Films with (010) faces compared by mean nearest-neighbour distance and surface energy

For 10 films with (010) faces, the mean nearest-neighbour distance and surface energy below were calculated with PET-OMat-S in UPET.

```
crystal         crystal structure    film  mean nearest-neighbour distance (Å)  surface energy (J/m²)
ZnCd2SeS2(010)               Imm2   8.3 Å                               2.4534                  0.325
MoCS(010)                  Cmc2_1  15.1 Å                               1.8729                  0.446
CoAgSi2(010)               Pmn2_1  19.5 Å                               2.3572                  0.827
VWO4(010)                    Cmmm  13.7 Å                               1.9711                  0.829
LiBeBO3(010)                  P-1   7.9 Å                               1.4962                  1.206
GdScSi2(010)                 Amm2   6.3 Å                               2.6312                  1.552
SiGeN2O(010)                   Cm   6.0 Å                               1.6905                  1.793
WMoSi3Ge(010)                Amm2   9.1 Å                               2.5600                  1.826
ZrPtSi(010)                  Pnma   5.9 Å                               2.5433                  2.110
CoNiSi2(010)               Pmn2_1   5.1 Å                               2.2854                  2.319
```

Surface energy and mean nearest-neighbour distance show no clear relation in this table. The mean nearest-neighbour distance ranges from 1.4962 Å for LiBeBO3(010) to 2.6312 Å for GdScSi2(010).